We calculated the lattice parameter a and density of states near the Fermi level of 8 crystals of the CsCl type. The method was MS2, and the program was GPAW 26.7.0. The results fill the table below. No calculation went into the mean atomic mass. The formula determines it.

| crystal | a (Å) | DOS within 0.2 eV of the Fermi level (states/eV per atom) | mean atomic mass (u) |
|---|---|---|---|
| InPd | 3.246 | 0.3 | 110.6 |
| GaPd | 3.063 | 0.3 | 88.1 |
| NbMo | 3.207 | 0.6 | 94.4 |
| AlPd | 3.051 | 0.3 | 66.7 |
| AlNi | 2.863 | 0.4 | 42.8 |
| PtRu | 3.071 | 1.3 | 148.1 |
| RuSi | 2.918 | 0.1 | 64.6 |
| LaHg | 3.870 | 1.4 | 169.8 |

As a rule, the lattice parameter a goes up with the mean atomic mass. It is a tendency, not a law. The tendency does not hold for PtRu and InPd. With 148.1 u against 110.6 u, PtRu has the higher mean atomic mass, but with 3.071 Å against 3.246 Å, its lattice parameter a is smaller. Look at AlPd 3.051 Å, GaPd 3.063 Å, InPd 3.246 Å. Only one element changes, down a single group, and the lattice parameter a goes up every time.